Summary of density, mean nearest-neighbour distance and formation energy in crystals of space group P4/mmm

For 14 crystals of space group P4/mmm, density, mean nearest-neighbour distance and formation energy were calculated with PBEsol in the unnamed plane-wave code and are tabulated below. The column of mean atomic mass needs no calculation, since the formula fixes it.

```
crystal    mean atomic mass (u)  density (g/cm³)  mean nearest-neighbour distance (Å)  formation energy (eV/atom)
Ti2AlAuO6                    42              6.3                                2.020                     -1.8869
K2TaNbO6                     45              5.9                                2.157                     -2.6659
Al3Ni2Rh                     50              6.8                                2.501                     -0.8000
Ba2NbGaO6                    53              6.8                                2.134                     -2.7391
CeSnO4                       54              7.3                                2.254                     -2.3836
MnFe3                        56              8.6                                2.406                      0.0429
Ba2ZrSnO6                    58              6.7                                2.241                     -2.8631
Al2SbAs                      63              5.0                                2.742                     -0.0404
BaTi2PbS6                    63              5.0                                2.552                     -1.2813
AlInIr6                     162             18.4                                2.699                     -0.0790
AlInPt6                     164             17.9                                2.735                     -0.5397
AlInAu6                     165             16.0                                2.848                     -0.1693
TaIr                        187             19.8                                2.784                     -0.5878
TaAu                        189             18.5                                2.868                     -0.0801
```

Crystals whose mean atomic mass is higher tend to have a larger mean nearest-neighbour distance as well. One case against the tendency is Ba2ZrSnO6 versus Al3Ni2Rh: mean atomic mass 58 u against 50 u, but mean nearest-neighbour distance 2.241 Å against 2.501 Å, so the mean nearest-neighbour distance of Ba2ZrSnO6 is smaller. TaAu shows the largest mean nearest-neighbour distance here (2.868 Å), while Ti2AlAuO6 shows the smallest (2.020 Å). Some of these crystals exist only on paper, and calculations of this kind do not show which can be made.